# Comparison of crystals of space group Cm that contain tellurium by density, band gap and mean nearest-neighbour distance

We calculated the density, band gap and mean nearest-neighbour distance for 12 crystals of space group Cm that contain tellurium using r2SCAN in VASP, and the results are gathered in the table. The mean atomic mass in the table is taken from the formula, not from the calculations.

| crystal | density (g/cm³) | mean atomic mass (u) | band gap (eV) | mean nearest-neighbour distance (Å) |
|---|---|---|---|---|
| Zn4TeSeS2 | 4.916 | 67 | 1.43 | 2.3943 |
| MgZn2Te3 | 4.919 | 90 | 1.83 | 2.6714 |
| MgCd2Te2Se | 4.988 | 97 | 1.54 | 2.6788 |
| MnCdTe2 | 5.247 | 106 | 1.70 | 2.7615 |
| In4TeSe2S | 5.536 | 97 | 0.56 | 2.7683 |
| Zn2CdHgTe4 | 6.213 | 119 | 0.81 | 2.6977 |
| ZnCd2Hg3Te3S3 | 6.458 | 114 | 0.00 | 2.5428 |
| Sn2Pb4Te4SeS | 7.231 | 141 | 0.66 | 2.9923 |
| Pb6TeSe3S2 | 7.572 | 139 | 0.69 | 2.9130 |
| HfPt2TeSe3S2 | 7.598 | 111 | 0.00 | 2.5013 |
| Cd3Pb9Te6SeS5 | 7.608 | 134 | 0.89 | 3.0126 |
| Hg7Te5S2 | 7.665 | 150 | 0.00 | 2.7042 |

- Of all entries, Hg7Te5S2 has the highest density (7.665 g/cm³) and Zn4TeSeS2 has the lowest density (4.916 g/cm³).
- Looking down the table, you will see that a higher mean atomic mass mostly comes with a higher density, although not in every case.
- Compare HfPt2TeSe3S2 with Zn2CdHgTe4. The density is 7.598 g/cm³ for HfPt2TeSe3S2 and 6.213 g/cm³ for Zn2CdHgTe4, so HfPt2TeSe3S2 has the higher density. Even so, its mean atomic mass is lower: 111 u against 119 u.
- Although the atoms of Zn2CdHgTe4 are heavier than those of HfPt2TeSe3S2, each takes more room (31.878 Å³ against 24.219 Å³). As density is mean atomic mass divided by volume per atom, this makes Zn2CdHgTe4 the less dense one.
- Cd3Pb9Te6SeS5 is another exception. Its density is higher than that of Sn2Pb4Te4SeS (7.608 g/cm³ against 7.231 g/cm³), yet its mean atomic mass, at 134 u, is lower than the 141 u of Sn2Pb4Te4SeS.
- The volume per atom of Sn2Pb4Te4SeS is 32.296 Å³, that of Cd3Pb9Te6SeS5 only 29.166 Å³. This is why Sn2Pb4Te4SeS ends up less dense although its atoms are heavier, since density is mass per atom over volume per atom.
- Although the density of HfPt2TeSe3S2 (7.598 g/cm³) nearly matches that of Hg7Te5S2 (7.665 g/cm³), the mean atomic mass of HfPt2TeSe3S2 is 111 u, well away from the 150 u of Hg7Te5S2.
- For the 3 entries that contain lead, the density averages 7.470 g/cm³. For all other entries the average is 5.949 g/cm³.